**Results for crystals of space group Cmmm that contain oxygen: lattice parameter a, lattice parameter b and minimum direct gap**

For 9 crystals of space group Cmmm that contain oxygen, the lattice parameter a, lattice parameter b and minimum direct gap were calculated with revPBE using GPAW 26.7.0 and are given below. The column of mean atomic mass is derived from the formula alone.

| crystal | a (Å) | b (Å) | mean atomic mass (u) | minimum direct gap (eV) |
|---|---|---|---|---|
| GeSnO4 | 6.567 | 6.6825 | 42.6 | 0.6 |
| GeSn3O8 | 6.725 | 6.7577 | 46.4 | 0.6 |
| SiSn3O8 | 6.640 | 6.6596 | 42.7 | 1.0 |
| TiSiO4 | 6.344 | 6.4128 | 23.3 | 1.1 |
| ZrSiO4 | 6.446 | 6.6473 | 30.6 | 1.5 |
| TiSnO4 | 6.738 | 6.7639 | 38.4 | 1.6 |
| HfSiO4 | 6.435 | 6.6255 | 45.1 | 1.8 |
| SiGeO4 | 6.183 | 6.2482 | 27.5 | 2.5 |
| Hf3SiO8 | 6.709 | 6.7238 | 57.6 | 2.7 |

Crystals with a larger lattice parameter a tend to have a larger lattice parameter b as well. Compared with GeSnO4, SiSn3O8 has a larger lattice parameter a, 6.640 Å against 6.567 Å, and nevertheless a smaller lattice parameter b, 6.6596 Å against 6.6825 Å. With 6.738 Å, TiSnO4 shows the largest lattice parameter a. SiGeO4 shows the smallest, with 6.183 Å.